# Elastic constant C13 and elastic constant C12 of crystals of space group R3m

The table holds elastic constant C13 and elastic constant C12 for 9 crystals of space group R3m. The values come from PET-MAD-S 1.6 calculations run in UPET. Unlike the other columns, the mean atomic mass needs no calculation beyond the formula.

| crystal | C13 (GPa) | mean atomic mass (u) | C12 (GPa) |
|---|---|---|---|
| InPd5Sn | 89.9 | 109.38 | 165 |
| HfSi4PbN8 | 84.7 | 43.58 | 165 |
| YSc2GaN4 | 84.0 | 38.07 | 124 |
| VTlC2 | 75.5 | 69.84 | 106 |
| Si7Pb3 | 37.8 | 81.82 | 38 |
| Al4In4Sb3AsP4 | 32.3 | 70.71 | 40 |
| Zn5Te4S | 28.6 | 86.94 | 33 |
| K2Mg3Ga3 | 25.3 | 45.03 | 23 |
| Ga5Sb4As | 24.6 | 91.06 | 31 |

Elastic constant C12 and elastic constant C13 tend to rise together in this table. The tendency fails for Al4In4Sb3AsP4 and Si7Pb3. Although Al4In4Sb3AsP4 has the higher elastic constant C12 (40 GPa against 38 GPa), its elastic constant C13 is lower (32.3 GPa against 37.8 GPa). Elastic constant C13 ranges from 24.6 GPa for Ga5Sb4As to 89.9 GPa for InPd5Sn.